## On the elastic constant C11, Debye temperature and bulk modulus of crystals that contain zinc

In this table you will find 16 crystals that contain zinc. I computed their elastic constant C11, Debye temperature and bulk modulus with PET-OMat-S, running UPET.

| crystal | C11 (GPa) | elastic Debye temperature (K) | bulk modulus (GPa) |
|---|---|---|---|
| ZnCd2Hg3Te6 (P3m1) | 56.0 | 152.25 | 33.50 |
| NaZnAs (P4/nmm) | 70.8 | 259.00 | 34.27 |
| ZnCd3Se4 (P-43m) | 60.5 | 201.55 | 46.10 |
| ZnCd5Se4S2 (P3m1) | 71.3 | 204.89 | 48.57 |
| Zn3Cd3TeS5 (P3m1) | 77.1 | 230.12 | 53.51 |
| ZnSn3S4 (Pm-3m) | 122.7 | 267.60 | 55.98 |
| Mg2ZnCdS4 (P3m1) | 84.7 | 298.61 | 56.80 |
| ZnBe3Se4 (P-43m) | 110.4 | 386.80 | 68.35 |
| ZnSiS3 (R3c) | 148.5 | 363.32 | 82.54 |
| MnZnF6 (Fm-3m) | 178.7 | 437.36 | 83.75 |
| MnZn3Cd2O6 (P3m1) | 144.4 | 327.76 | 106.43 |
| ZnFe6Si (R-3m) | 240.8 | 399.11 | 106.54 |
| Zn2CdCuO4 (P3m1) | 150.1 | 310.46 | 114.45 |
| Hf2MnZnO6 (R3) | 273.5 | 346.42 | 144.67 |
| ZnSiN2 (R3m) | 303.8 | 660.77 | 161.27 |
| ZnIr (CsCl type) | 274.9 | 324.97 | 204.35 |

Of the crystals in the table, ZnSiN2 has the highest elastic constant C11 (303.8 GPa) and ZnCd2Hg3Te6 the lowest (56.0 GPa). As a rough rule, the higher the bulk modulus, the higher the elastic constant C11, with some exceptions.

Compare ZnCd3Se4 and NaZnAs. The bulk modulus is 46.10 GPa for ZnCd3Se4 and 34.27 GPa for NaZnAs, the elastic constant C11 60.5 GPa and 70.8 GPa. Here the crystal with the higher bulk modulus has the lower elastic constant C11, contrary to the trend. The 3 crystals that contain silicon have a mean elastic constant C11 of 231.0 GPa, the others one of 128.9 GPa.